## Computed band gaps in crystals that contain yttrium

The values in this table were calculated, not taken from elsewhere: band gaps for 12 crystals that contain yttrium, from SCAN runs in VASP. I used structures that had been relaxed beforehand with r2SCAN. I took the mean atomic mass directly from the formula, as it did not come out of the calculations.

```
crystal,mean atomic mass (u),band gap (eV)
YSc2AlO6 (R32),30,4.09
Y2Ti2O7 (Fd-3m),35,3.33
YSc2Al2N5 (C2/m),30,1.18
Y2Sc2InN5 (C2/m),45,1.16
Y2Sc2GaN5 (C2/m),41,0.93
Y2O3 (P4_2/mcm),45,0.83
Y2Sc2AlN5 (C2/m),36,0.69
Y2AlSi2 (Immm),52,0.00
Y3InP2N2 (P4/mmm),59,0.00
YAl3Sb4 (Pmm2),82,0.00
Y3InN4 (Pm-3m),55,0.00
YCo3 (R-3m),66,0.00
```

Crystals with a higher mean atomic mass mostly had a smaller band gap. Y2Sc2InN5 and Y2Sc2AlN5 did not fit this. The mean atomic mass of Y2Sc2InN5 was higher (45 u against 36 u), but its band gap was larger, 1.16 eV against 0.69 eV. For the 3 crystals that contain oxygen, the band gap averaged 2.75 eV, compared with 0.44 eV for the remaining ones. With only one element replaced by the next one down its group, the band gap went up each time (Y2Sc2AlN5 0.69 eV, Y2Sc2GaN5 0.93 eV, Y2Sc2InN5 1.16 eV).